For 14 crystals of space group P3m1 that contain carbon, SIESTA calculations at the LDA level give the lattice parameter a and density shown below. The column of mean atomic mass follows directly from each formula.

```
crystal      mean atomic mass (u)  a (Å)  density (g/cm³)
ZrTa5CN5                     89.8  2.975             14.1
GePb8C7                     113.4  3.780              9.5
Ti3Al2W3C4                   66.4  2.976              9.3
Hf4Ge3Sn2C3                 100.4  3.322              8.7
ZrTaAlC                      77.8  3.148              8.5
GePbC2                       76.0  3.269              8.4
ZrNb5CN5                     53.2  2.994              8.3
HfV5CN5                      42.9  2.795              8.0
ZrV5CN5                      35.7  2.819              6.7
GeSnCO                       54.8  3.210              6.5
GeSn3C2                      75.5  3.766              6.4
ZrSi3Ge2C2                   43.1  3.189              4.8
Si3C                         24.1  3.354              2.8
Si7C                         26.1  3.623              2.5
```

As mean atomic mass rises, density mostly rises too. Against this tendency, the mean atomic mass of GeSn3C2 exceeds that of ZrNb5CN5 (75.5 u against 53.2 u), while its density is lower: 6.4 g/cm³ against 8.3 g/cm³. The volume per atom explains it. Each atom of GeSn3C2 occupies 19.57 Å³, against 10.64 Å³ in ZrNb5CN5, enough to make GeSn3C2 the less dense of the two although its atoms are heavier. In the series ZrV5CN5 6.7 g/cm³, ZrNb5CN5 8.3 g/cm³, ZrTa5CN5 14.1 g/cm³, one element moves down its group and the density rises at each step.